Calculated formation energy, net spin moment per atom and volume per atom of crystals of space group Fm-3m that contain germanium

Here we compare 15 crystals of space group Fm-3m that contain germanium by their formation energy, net spin moment per atom and volume per atom. The values are not measured but calculated, with PBE in VASP. The column for mean atomic mass is included for comparison. It is fixed by the formula rather than obtained from the calculations.

| crystal | formation energy (eV/atom) | mean atomic mass (u) | net moment per atom (μB) | volume per atom (Å³) |
|---|---|---|---|---|
| V6Co16Ge7 | -0.14 | 60.6 | 0.00 | 12.1 |
| Ta6Fe8Ni8Ge7 | -0.27 | 86.6 | 0.00 | 12.9 |
| Ti6Co16Ge7 | -0.38 | 59.9 | 0.00 | 12.5 |
| Zr6Co16Ge7 | -0.48 | 68.9 | 0.00 | 13.3 |
| Hf6Co16Ge7 | -0.47 | 87.0 | 0.00 | 13.2 |
| V6Co8Ni8Ge7 | -0.18 | 60.5 | 0.13 | 12.2 |
| Co8Ni8Mo6Ge7 | -0.12 | 69.8 | 0.19 | 12.6 |
| Zr6Fe16Si6Ge | -0.53 | 58.0 | 0.20 | 13.0 |
| Sc6Fe16Ge7 | -0.31 | 57.6 | 0.25 | 13.7 |
| V6Co7Ge16 | -0.01 | 64.8 | 0.26 | 14.3 |
| Co21Ge2B6 | -0.21 | 49.9 | 0.68 | 9.8 |
| Mn21Ge2C6 | -0.06 | 47.3 | 0.69 | 9.9 |
| In2Co21Ge6 | 0.15 | 65.6 | 0.74 | 12.9 |
| Mn6Co16Ge7 | -0.06 | 61.4 | 1.21 | 12.6 |
| Mg2Fe21Ge6 | 0.17 | 57.1 | 1.69 | 13.7 |

There is a tendency for net spin moment per atom and formation energy to go together: a larger net spin moment per atom generally comes with a higher formation energy. Not every pair fits, however. For Zr6Fe16Si6Ge and V6Co16Ge7 the net spin moment per atom is 0.20 μB and 0.00 μB, and the formation energy is -0.53 eV/atom and -0.14 eV/atom, so the larger net spin moment per atom here goes with the lower formation energy. Sc6Fe16Ge7 and V6Co8Ni8Ge7 also run against the tendency. Although the net spin moment per atom of Sc6Fe16Ge7 is larger (0.25 μB, compared with 0.13 μB for V6Co8Ni8Ge7), its formation energy is lower, at -0.31 eV/atom as opposed to -0.18 eV/atom. In the series Ti6Co16Ge7 -0.38 eV/atom, Zr6Co16Ge7 -0.48 eV/atom, Hf6Co16Ge7 -0.47 eV/atom, only one element changes, moving down its group, but the formation energy neither rises nor falls all the way. The highest formation energy in the table belongs to Mg2Fe21Ge6, at 0.17 eV/atom, and the lowest to Zr6Fe16Si6Ge, at -0.53 eV/atom.